**Maximum atomic spin moment and elastic constant C12 of crystals of space group P-3m1**

This page collects calculated values of maximum atomic spin moment and elastic constant C12 for 8 crystals of space group P-3m1. All calculations were carried out in the unnamed code with PBEsol. Not every crystal considered here is necessarily one that can be made, and calculations of this kind do not settle the question. Some exist only on paper.

| crystal | max. spin moment of an atom (μB) | C12 (GPa) |
|---|---|---|
| CrMo3N4 | 0.962 | 217.3 |
| Sr3Zr2RuO9 | 1.054 | 109.6 |
| ZrCrN2 | 1.934 | 93.9 |
| Sr2MnSiO6 | 2.355 | 60.2 |
| Sr2MnPbO6 | 2.370 | 34.0 |
| Sr2MnGeO6 | 2.372 | 58.5 |
| Sr2MnSnO6 | 2.391 | 38.9 |
| Sm2TeS2 | 5.271 | 47.6 |

- The maximum atomic spin moments and elastic constants C12 broadly run against each other: where the maximum atomic spin moment is larger, the elastic constant C12 is mostly lower.
- The trend does not hold for Sm2TeS2 and Sr2MnPbO6. Although the maximum atomic spin moment of Sm2TeS2 is larger (5.271 μB compared with 2.370 μB), its elastic constant C12 of 47.6 GPa is higher than the 34.0 GPa of Sr2MnPbO6.
- Replacing one element by the next one down its group lowers the elastic constant C12 at each step: Sr2MnSiO6 60.2 GPa, Sr2MnGeO6 58.5 GPa, Sr2MnSnO6 38.9 GPa, Sr2MnPbO6 34.0 GPa.
- Of all entries, CrMo3N4 shows the highest elastic constant C12 (217.3 GPa). At the other end stands Sr2MnPbO6, with 34.0 GPa.
- Splitting the table by whether the crystals contain manganese gives mean elastic constants C12 of 47.9 GPa for those 4 and 117.1 GPa for the rest.